Table of minimum direct gaps, calculated with PW91 in FLEUR MaX-R8.1, covering 13 crystals of space group Imm2. All crystal structures had first been relaxed with PBEsol. Mean atomic masses were taken from the formulae and are not outputs of the runs.

| crystal | mean atomic mass (u) | minimum direct gap (eV) |
|---|---|---|
| Al2InP3 | 43.62 | 1.7 |
| Al3As2P | 43.63 | 1.6 |
| LuGaO3 | 58.54 | 3.4 |
| Mg2Hg3Se5 | 104.52 | 0.3 |
| Mg2Zn3O5 | 32.47 | 1.5 |
| Al2InSb3 | 89.01 | 0.8 |
| ZnCd2SeS2 | 72.22 | 1.1 |
| BeCd2SeS2 | 62.82 | 1.6 |
| Cd2HgSeS2 | 94.75 | 0.3 |
| ScAlInN3 | 38.13 | 2.1 |
| Mg2Hg3Te5 | 128.84 | 0.4 |
| Ga3As2P | 65.00 | 0.9 |
| LuScInN3 | 62.79 | 1.5 |

The minimum direct gap broadly runs against the mean atomic mass: a higher mean atomic mass usually comes with a smaller minimum direct gap. The trend fails for LuGaO3 and Mg2Zn3O5. Although the mean atomic mass of LuGaO3 is higher (58.54 u, against 32.47 u), its minimum direct gap is larger, at 3.4 eV against 1.5 eV. Split by whether they contain mercury: 3 crystals do, with a mean minimum direct gap of 0.3 eV, and the rest average 1.6 eV.